### Comparing calcium-doped crystals by density of states near the Fermi level and maximum atomic spin moment

For 6 calcium-doped crystals, the table gives the density of states near the Fermi level and maximum atomic spin moment as calculated with PBEsol. The calculations were run in VASP.

| crystal | crystal structure | defect | DOS within 0.4 eV of the Fermi level (states/eV per atom) | max. spin moment of an atom (μB) |
|---|---|---|---|---|
| NdMn2Si2 | I4/mmm | Ca-doped, cell of 25 atoms | 1.560 | 2.874 |
| YCo4B | P6/mmm | Ca-doped, cell of 36 atoms | 1.135 | 1.605 |
| Co | fcc | Ca-doped, cell of 27 atoms | 1.090 | 1.628 |
| SrRuO3 | Imma | Ca-doped, cell of 30 atoms | 0.544 | 1.215 |
| Sr2TiReO6 | Fm-3m | Ca-doped, cell of 40 atoms | 0.361 | 0.937 |
| Ba2NbFeO6 | P4/mmm | Ca-doped, cell of 30 atoms | 0.239 | 3.235 |

The maximum atomic spin moment ranges from 0.937 μB for Ca-doped Sr2TiReO6 to 3.235 μB for Ca-doped Ba2NbFeO6. The values in the table do not show any clear tendency linking the density of states near the Fermi level with the maximum atomic spin moment.